Table of electron affinity, ionisation energy and band gap for single layers

For 6 single layers, we calculated the electron affinity, ionisation energy and band gap with r2SCAN+rVV10 in VASP, and the results are collected below. Structures were not relaxed in these runs but taken from a prior relaxation with HSE06+D3.

| crystal | electron affinity (eV) | ionisation energy (eV) | band gap (eV) |
|---|---|---|---|
| ScSiTe3 | 4.73 | 5.621 | 0.892 |
| As2Te2S | 3.88 | 4.986 | 1.109 |
| YSiTe3 | 4.67 | 5.946 | 1.277 |
| AlIn2Se3 | 3.82 | 6.219 | 2.402 |
| MgPSe3 | 3.73 | 6.237 | 2.503 |
| Al2Si4O11 | 2.20 | 7.274 | 5.073 |

On the whole, crystals with a larger band gap also have a higher ionisation energy, though the trend is not strict. One exception is As2Te2S against ScSiTe3: As2Te2S has the larger band gap (1.109 eV against 0.892 eV), yet its ionisation energy is lower, at 4.986 eV compared with 5.621 eV. In this set, As2Te2S has the lowest ionisation energy, at 4.986 eV, and Al2Si4O11 the highest ionisation energy, at 7.274 eV.